Comparison of maximum zone-centre phonon frequency without LO shift and Poisson's ratio across crystals that contain sodium

Calculations with MACE-MPA-0 in MACE 0.3.16 gave the maximum zone-centre phonon frequency without LO shift and Poisson's ratio of the 16 crystals that contain sodium shown below.

| crystal | max. phonon at Γ, no LO shift (cm⁻¹) | Poisson's ratio |
|---|---|---|
| NaH (rock salt) | 495.1 | 0.212 |
| KNa2PS4 (I-42m) | 498.2 | 0.321 |
| NaCl (rock salt) | 145.8 | 0.226 |
| NaLaHf2O6 (P4/mmm) | 788.8 | 0.301 |
| Na4IrRuO6 (C2) | 473.8 | 0.281 |
| Na3Bi2PS6 (P-3m1) | 317.6 | 0.238 |
| NaLaTi2O6 (Fm-3m) | 854.8 | 0.271 |
| NaLiFe4O6 (P-3m1) | 494.4 | 0.344 |
| NaLaNb2O6 (P4/mmm) | 565.8 | 0.364 |
| Na5AuSb2 (R-3m) | 179.6 | 0.350 |
| NaRu2BiO6 (R3) | 550.7 | 0.346 |
| NaLaRu2O6 (Amm2) | 609.4 | 0.318 |
| NaLiTa2O6 (Pmm2) | 876.4 | 0.291 |
| NaLiLa2Sn4O12 (Pm) | 675.9 | 0.263 |
| NaSrIn3P4 (P-43m) | 350.8 | 0.397 |
| NaSbO3 (cubic perovskite) | 716.5 | 0.226 |

The data give no clear trend of Poisson's ratio with maximum zone-centre phonon frequency without LO shift. With almost equal maximum zone-centre phonon frequencies without LO shift, 495.1 cm⁻¹ for NaH and 498.2 cm⁻¹ for KNa2PS4, the two crystals still differ markedly in Poisson's ratio: 0.212 against 0.321.